For this sheet I ran MS2 calculations in GPAW on 13 crystals of three elements. The table gives the resulting density, maximum zone-centre phonon frequency without LO shift, band gap and volume per atom.

| crystal | structure | density (g/cm³) | max. phonon at Γ, no LO shift (cm⁻¹) | band gap (eV) | volume per atom (Å³) |
|---|---|---|---|---|---|
| CsLi3S2 | P-3m1 | 1.8 | 683 | 3.1 | 32.7 |
| MgZnSe2 | P3m1 | 4.2 | 300 | 2.1 | 24.4 |
| GaAlP2 | P3m1 | 3.2 | 450 | 2.0 | 20.6 |
| Al2AsP | P-4m2 | 3.1 | 429 | 1.6 | 21.7 |
| LiGaC | P6_3/mmc | 3.9 | 695 | 1.4 | 12.5 |
| TlPbI3 | cubic perovskite | 5.4 | 82 | 1.2 | 48.5 |
| AlInAs2 | P-4m2 | 4.8 | 360 | 1.2 | 25.3 |
| Ga2CS | R3m | 4.6 | 633 | 1.1 | 16.4 |
| InAlSb2 | P-4m2 | 5.1 | 320 | 1.0 | 31.6 |
| LiAgS | half-Heusler | 4.6 | 263 | 0.7 | 17.8 |
| ZrNiSn | half-Heusler | 8.0 | 236 | 0.5 | 18.7 |
| HfNiSn | half-Heusler | 10.8 | 236 | 0.4 | 18.3 |
| LiAgO | half-Heusler | 5.7 | 261 | 0.0 | 12.7 |

Crystals with a higher density mostly have a lower maximum zone-centre phonon frequency without LO shift. Not every pair follows this. For LiGaC the density is 3.9 g/cm³ and for Al2AsP it is 3.1 g/cm³, so LiGaC has the higher density, yet the maximum zone-centre phonon frequency without LO shift of LiGaC, 695 cm⁻¹, is higher than that of Al2AsP, 429 cm⁻¹. A further exception is AlInAs2 against MgZnSe2: AlInAs2 has the higher density (4.8 g/cm³ versus 4.2 g/cm³), but its maximum zone-centre phonon frequency without LO shift is higher, at 360 cm⁻¹ compared with 300 cm⁻¹.